## Computed maximum shift of a host atom and outward shift of the neighbours for a set of point defects in crystals that contain zirconium

The table contains 16 point defects in crystals that contain zirconium. For each crystal it shows the maximum shift of a host atom and outward shift of the neighbours, calculated with PBE in VASP 6.6.1.

| crystal | crystal structure | defect | max. shift of a host atom (Å) | mean outward shift of neighbours (Å) |
|---|---|---|---|---|
| ZrHfTi2O8 | Cmm2 | Ti vacancy (site 1 of 2), cell of 23 atoms | 1.003 | 0.165 |
| ZrHf2S6 | – | S vacancy (next to 2 Hf and 1 Zr), sheet, cell of 26 atoms | 0.339 | 0.333 |
| ZrSiO4 | F-43m | O vacancy, cell of 23 atoms | 0.305 | −0.305 |
| ZrTiAl2Sb2 | F222 | Ti-on-Sb antisite, cell of 36 atoms | 0.286 | −0.052 |
| ZrNbF6 | Fm-3m | Zr vacancy, cell of 31 atoms | 0.222 | 0.222 |
| ZrHf2TiO8 | Pm | O vacancy (site 6 of 8), cell of 23 atoms | 0.182 | −0.114 |
| ZrTa2C3 | Pmmm | C vacancy (site 1 of 4), cell of 23 atoms | 0.165 | 0.084 |
| Zr5HfN6 | P-6m2 | Zr vacancy (site 1 of 3), cell of 35 atoms | 0.141 | 0.125 |
| Zr2As3Se | P4mm | As vacancy (8-fold site), cell of 23 atoms | 0.124 | −0.049 |
| ZrNbFe4 | F-43m | Zr-on-Fe antisite, cell of 24 atoms | 0.112 | 0.088 |
| Ba2ZrHfO6 | P4/mmm | Ba vacancy, cell of 29 atoms | 0.111 | 0.085 |
| ZrHfNb2O8 | P422 | Hf-on-Nb antisite, cell of 24 atoms | 0.075 | 0.033 |
| Ba2ZrTiO6 | Fm-3m | Ba vacancy, cell of 39 atoms | 0.074 | 0.070 |
| ZrHfO4 | Pc | O vacancy (site 2 of 4), cell of 23 atoms | 0.064 | 0.002 |
| Zr4Al3 | P6/mmm | Zr-on-Al antisite, cell of 28 atoms | 0.059 | 0.036 |
| ZrHf3N4 | P4/mmm | N vacancy (next to 5 Hf and 1 Zr), cell of 31 atoms | 0.041 | 0.013 |

The largest maximum shift of a host atom in the table belongs to the Ti vacancy in ZrHfTi2O8 (1.003 Å), and the smallest to the N vacancy in ZrHf3N4 (0.041 Å). The outward shift of the neighbours does not follow the maximum shift of a host atom in any clear way for these crystals. Averaged over the 4 crystals that contain titanium, the maximum shift of a host atom is 0.386 Å. Averaged over the rest, it is 0.146 Å.